Defect formation energy, maximum shift of a host atom and maximum gap near the Fermi level of selected lithium interstitials

We report the defect formation energy, maximum shift of a host atom and maximum gap near the Fermi level of 7 lithium interstitials. All values were obtained from r2SCAN calculations performed with VASP 6.6.1.

| crystal | crystal structure | defect | defect formation energy (eV) | max. shift of a host atom (Å) | max. gap near the Fermi level (eV) |
|---|---|---|---|---|---|
| Si | diamond | Li interstitial, cell of 55 atoms | 0.353 | 0.08 | 0.77 |
| AlIn4AsP4 | R3m | Li interstitial, cell of 31 atoms | 0.273 | 0.10 | 1.12 |
| Ta2O5 | Cmmm | Li interstitial, cell of 29 atoms | -1.335 | 0.10 | 2.78 |
| WO3 | P-42_1m | Li interstitial, cell of 33 atoms | -2.398 | 0.19 | 1.06 |
| Hf3N4 | I-43d | Li interstitial, cell of 29 atoms | 4.133 | 0.19 | 1.32 |
| KSnAs | P6_3mc | Li interstitial, cell of 25 atoms | 0.598 | 0.23 | 0.74 |
| K6MgO4 | P6_3mc | Li interstitial, cell of 45 atoms | 1.258 | 1.30 | 2.17 |

The present results reveal no clear association between maximum gap near the Fermi level and maximum shift of a host atom. The largest maximum gap near the Fermi level in the table, 2.78 eV, belongs to the Li interstitial in Ta2O5, and the smallest, 0.74 eV, to the Li interstitial in KSnAs. The energies listed correspond to neutral defects, with the pure elements serving as the reservoir for exchanged atoms.